**Mean nearest-neighbour distance and density of crystals that contain tin**

For 20 crystals that contain tin, the table gives the mean nearest-neighbour distance and density as calculated with optPBE-vdW using VASP. The mean atomic mass is derived from the formula alone.

```
crystal             mean atomic mass (u)  mean nearest-neighbour distance (Å)  density (g/cm³)
Mg2GeSnO6 (R3)                     33.59                                1.980             5.14
Zr3SnO8 (Cm)                       43.36                                2.019             4.78
SnO2 (C2/m)                        50.24                                2.019             5.70
Ba2ZrSnO6 (Fm-3m)                  58.06                                2.274             6.48
Zn2SiSnAs4 (I-4)                   72.16                                2.469             4.87
Nb3SnS8 (P-3m1)                    54.49                                2.508             4.12
NbSnS4 (P2/m)                      56.64                                2.517             4.10
NbSn3S8 (P-3m1)                    58.79                                2.554             4.11
Ge3Sn (P-4m2)                      84.15                                2.576             5.14
Ni3Sn (P6_3/mmc)                   73.70                                2.581             9.31
SiGe3Sn2 (P3m1)                    80.57                                2.585             4.86
SnS2 (Fd-3m)                       60.94                                2.613             4.15
SnS2 (CdI2 type)                   60.94                                2.614             4.18
TiSn2Se4S2 (P-3m1)                 73.92                                2.659             4.85
Sn2TeS3 (R-3m)                     76.87                                2.686             4.71
CaCoNiSn2 (I-4m2)                  79.02                                2.701             6.30
SnSe2 (CdI2 type)                  92.22                                2.769             5.50
Pt3Sn (P6_3/mmc)                  175.99                                2.876            17.15
BaCuSn3 (I4mm)                    111.40                                2.894             6.62
SnTe2 (CdI2 type)                 124.64                                3.106             6.35
```

Crystals with a higher mean atomic mass tend to have a larger mean nearest-neighbour distance, though not in every case. Ge3Sn has a higher mean atomic mass than SnS2 (CdI2 type) (84.15 u against 60.94 u). Its mean nearest-neighbour distance, at 2.576 Å, is nevertheless smaller than the 2.614 Å of SnS2 (CdI2 type).